Calculated Drude plasma energy and longitudinal speed of sound of crystals that contain aluminium

The Drude plasma energy and longitudinal speed of sound of 10 crystals that contain aluminium were obtained from PBE calculations run in VASP, and the results are tabulated here.

```
crystal             Drude plasma energy (eV)  longitudinal speed of sound (km/s)
NbAlRu2 (P4/mmm)                         3.8                                 6.4
Sc2AlRu3 (P-3m1)                         4.5                                 5.7
TiAl (P4/mmm)                            4.8                                 7.3
TaAlCo2 (P4/mmm)                         5.1                                 5.5
Al2CuAg (Imm2)                           6.6                                 4.9
Al3NiCu2 (P-3m1)                         6.6                                 5.9
AlNi (CsCl type)                         7.2                                 6.6
TiAl3 (Cu3Au type)                       5.9                                 7.7
Al2CoIr (Heusler)                        4.2                                 5.7
BeAl2Ni3 (P-3m1)                         7.1                                 6.4
```

Sorting the crystals by longitudinal speed of sound did not bring the Drude plasma energies into any clear order. The calculated longitudinal speed of sound was highest for TiAl3 (7.7 km/s) and lowest for Al2CuAg (4.9 km/s).